Listed below are 12 crystals of space group P3m1 together with their mean nearest-neighbour distance and density. All values were calculated with MACE-MPA-0+D3(BJ) using MACE.

| crystal | mean nearest-neighbour distance (Å) | density (g/cm³) |
|---|---|---|
| GaBP2 | 2.062 | 3.9 |
| ZrHf2SeS5 | 2.557 | 5.7 |
| Al5InAs6 | 2.470 | 4.1 |
| In4SeS3 | 2.565 | 4.7 |
| MgZnSeS | 2.428 | 3.7 |
| ZnCd2Te2S | 2.639 | 5.4 |
| Ga3InTe4 | 2.612 | 5.7 |
| W2Mo2Se5S3 | 2.474 | 7.5 |
| Al6In2Te2Se3S3 | 2.517 | 3.8 |
| Al2GaAsP2 | 2.367 | 3.4 |
| Ga3InS4 | 2.395 | 4.1 |
| SiGe2SnO8 | 1.696 | 2.6 |

When the crystals are compared by mean nearest-neighbour distance, those with the larger values are mostly found to have a higher density too. This does not hold for every pair. In4SeS3 has a larger mean nearest-neighbour distance than W2Mo2Se5S3 (2.565 Å against 2.474 Å), but a lower density (4.7 g/cm³ against 7.5 g/cm³). Although the mean nearest-neighbour distance is nearly the same for Al5InAs6 (2.470 Å) and W2Mo2Se5S3 (2.474 Å), their density is not: 4.1 g/cm³ for Al5InAs6, 7.5 g/cm³ for W2Mo2Se5S3. Among the listed crystals, the density is highest for W2Mo2Se5S3, at 7.5 g/cm³, and lowest for SiGe2SnO8, at 2.6 g/cm³.